The table below lists the lattice parameter a and density of states near the Fermi level of 9 crystals of space group P-6m2, all of which were calculated with OFR2 in VASP 6.6.1.

```
crystal    a (Å)  DOS within 0.2 eV of the Fermi level (states/eV per atom)
Ba2Cu2AsP   4.22                                                        0.1
Ca2Cu2AsP   4.07                                                        0.1
Zr5C2N3     3.18                                                        0.5
Nb5C2N3     2.98                                                        0.4
Ti5C2N3     2.94                                                        0.8
AlRu5       2.72                                                        0.7
PtRu5       2.71                                                        0.9
CuRu5       2.68                                                        0.8
NiRu5       2.68                                                        1.0
```

The density of states near the Fermi level of Nb5C2N3 and of Ti5C2N3 differs clearly (0.4 states/eV per atom and 0.8 states/eV per atom) even though their lattice parameter a is nearly identical (2.98 Å and 2.94 Å). There is a general tendency for the density of states near the Fermi level to be lower where the lattice parameter a is larger, even if not every crystal follows it. Against this trend, PtRu5 combines a larger lattice parameter a than CuRu5 (2.71 Å versus 2.68 Å) with a density of states near the Fermi level that is higher (0.9 states/eV per atom versus 0.8 states/eV per atom). On average, the density of states near the Fermi level is 0.8 states/eV per atom among the 4 crystals that contain ruthenium, compared with 0.4 states/eV per atom among the rest of the table.